Listed are 9 crystals that contain antimony and their mean nearest-neighbour distance and lattice thermal conductivity at 300 K. The calculations used PET-OMat-S+D3(BJ) and were carried out in UPET.

| crystal | mean nearest-neighbour distance (Å) | lattice thermal conductivity at 300 K (W/(m K)) |
|---|---|---|
| CsZnSb (P-6m2) | 3.083 | 2.0 |
| CuSbS2 (Pnma) | 2.323 | 3.3 |
| CaSb2O6 (P-31m) | 2.055 | 11.5 |
| Ga7Sb3As4 (R3m) | 2.508 | 13.2 |
| Al3InSb4 (I-42m) | 2.683 | 14.7 |
| Ga3SbAs2 (I-4m2) | 2.508 | 18.0 |
| VFeSb (half-Heusler) | 2.477 | 24.7 |
| TiCoSb (half-Heusler) | 2.519 | 26.6 |
| NbFeSb (half-Heusler) | 2.554 | 30.0 |

Among these crystals, NbFeSb has the highest lattice thermal conductivity at 300 K (30.0 W/(m K)) and CsZnSb the lowest lattice thermal conductivity at 300 K (2.0 W/(m K)). Sorted by lattice thermal conductivity at 300 K, the crystals show no orderly pattern in their mean nearest-neighbour distances.